### Calculated formation energy, volume per atom and density of states near the Fermi level of crystals that contain vanadium

Calculated with PBEsol in the unnamed code, the formation energy, volume per atom and density of states near the Fermi level of 10 crystals that contain vanadium are summarized in the following table.

```
crystal     structure  formation energy (eV/atom)  volume per atom (Å³)  DOS within 0.2 eV of the Fermi level (states/eV per atom)
Ca2V2S3O3        Fmm2                      −1.998                 14.79                                                       0.40
Hf2NbVN4           Cm                      −1.526                 10.64                                                       0.27
TiVN           P4/nmm                      −1.334                 10.77                                                       0.46
VMoN2           P-6m2                      −0.965                  9.14                                                       0.46
Nb2VCN2          Amm2                      −0.937                 10.10                                                       0.49
ZrVMoN3          Imm2                      −0.900                 10.35                                                       0.62
Ti3VSi2Ge2       Pmmm                      −0.481                 14.48                                                       0.67
TiVAs          P4/nmm                      −0.466                 15.37                                                       0.65
V2Mo           I4/mmm                      −0.094                 13.64                                                       1.15
VSiC2             R3m                       0.084                 10.81                                                       0.53
```

Across the table, density of states near the Fermi level and formation energy broadly rise together. Exceptions do occur. Ti3VSi2Ge2 has a higher density of states near the Fermi level than VSiC2 (0.67 states/eV per atom against 0.53 states/eV per atom), yet its formation energy is lower (−0.481 eV/atom against 0.084 eV/atom). At 1.15 states/eV per atom, the density of states near the Fermi level of V2Mo is the highest in the table. That of Hf2NbVN4, 0.27 states/eV per atom, is the lowest.